This page collects calculated density, band gap and mean nearest-neighbour distance for 6 crystals that contain zinc. The calculations used PBEsol in VASP. The mean atomic mass follows directly from each formula.

| crystal | density (g/cm³) | mean atomic mass (u) | band gap (eV) | mean nearest-neighbour distance (Å) |
|---|---|---|---|---|
| HfTiZnPd (P4mm) | 10.16 | 99.5 | 0.00 | 2.729 |
| Zn2SO (P-4m2) | 4.89 | 44.7 | 0.49 | 2.092 |
| Zn3CdSeS3 (Pm) | 4.71 | 60.5 | 1.50 | 2.356 |
| ZnIn2S4 (P-42m) | 4.30 | 60.5 | 1.46 | 2.376 |
| MgZnAl4Se8 (F-43m) | 4.57 | 59.2 | 1.60 | 2.507 |
| ZnRhP2 (R3m) | 5.20 | 57.6 | 0.00 | 2.261 |

The band gap and the density tend to move in opposite directions. An example against the trend: Zn3CdSeS3 has a band gap of 1.50 eV, ZnIn2S4 one of 1.46 eV. The density of Zn3CdSeS3 is 4.71 g/cm³, which is higher than 4.30 g/cm³ for ZnIn2S4.

Band gaps calculated with PBEsol are usually smaller than measured ones.